The table below lists the electron mean free path at 300 K, volume per atom and formation energy of 11 crystals that contain molybdenum, as calculated with PBEsol in the unnamed code. Mean atomic masses are fixed by the chemical formula and therefore require no calculation. Calculations of this kind do not show whether all of these crystals can be made, and some of them exist only on paper.

| crystal | electron mean free path at 300 K (nm) | volume per atom (Å³) | mean atomic mass (u) | formation energy (eV/atom) |
|---|---|---|---|---|
| WMo2 (P-3m1) | 13.85 | 15.44 | 125.2 | −0.01 |
| Ta2WMoP4 (Pmm2) | 7.87 | 14.82 | 95.7 | −0.82 |
| WMoSi2Ge2 (Amm2) | 28.89 | 14.08 | 80.2 | −0.31 |
| NbMoN2 (Pnnm) | 3.44 | 10.19 | 54.2 | −0.91 |
| TiMo2Si6 (C222) | 5.43 | 13.40 | 45.4 | −0.61 |
| Mo2C (P-31m) | 2.64 | 12.23 | 68.0 | −0.19 |
| NbMo2 (CdI2 type) | 17.32 | 15.96 | 94.9 | −0.09 |
| GaMo3 (Pm-3n) | 5.85 | 14.81 | 89.4 | −0.20 |
| WMoN (Imma) | 2.96 | 11.94 | 97.9 | −0.34 |
| CoCuRhMo (I-4m2) | 3.96 | 12.50 | 80.3 | 0.06 |
| TaMoN2 (Pmm2) | 6.25 | 10.27 | 76.2 | −0.92 |

A larger volume per atom is usually accompanied by a longer electron mean free path at 300 K in this table. Not every pair follows the trend. CoCuRhMo, whose volume per atom is larger than that of TaMoN2 (12.50 Å³ versus 10.27 Å³), has an electron mean free path at 300 K of 3.96 nm, which is shorter than the 6.25 nm found for TaMoN2.

A mean electron mean free path at 300 K of 13.39 nm is found for the 4 entries that contain tungsten, against 6.41 nm for the rest of the table. The electron mean free path at 300 K ranges from 2.64 nm for Mo2C to 28.89 nm for WMoSi2Ge2.